## Computed band gap, electron affinity and surface energy for a set of films that contain carbon

Below are 7 films that contain carbon. For each one, unnamed-code calculations at the r2SCAN level give the band gap, electron affinity and surface energy shown.

```
crystal          crystal structure    film  band gap (eV)  electron affinity (eV)  surface energy (J/m²)
In2CS(11-20)                   R3m   9.6 Å            0.5                    4.33                   0.89
GeSn5C4(11-20)                 R3m   3.7 Å            0.9                    4.16                   0.94
Si2CN4(010)                 P2_1/m   5.5 Å            2.9                    3.35                   0.99
YCN(010)                      C2/m   5.6 Å            0.4                    2.13                   1.37
KCSN(010)                     Pbcm  13.1 Å            4.6                    1.56                   0.21
RbSrCO3F(11-20)              P-6m2   7.9 Å            4.2                    1.31                   0.52
Na5LiC6(010)                  Imm2  12.1 Å            3.8                    1.14                   0.45
```

The band gap is largest for KCSN(010), at 4.6 eV, and smallest for YCN(010), at 0.4 eV. In general, a larger band gap goes with a lower surface energy in this table. The tendency breaks for Si2CN4(010) and In2CS(11-20). With 2.9 eV against 0.5 eV, the band gap of Si2CN4(010) is larger, yet its surface energy (0.99 J/m²) is higher than that of In2CS(11-20) (0.89 J/m²).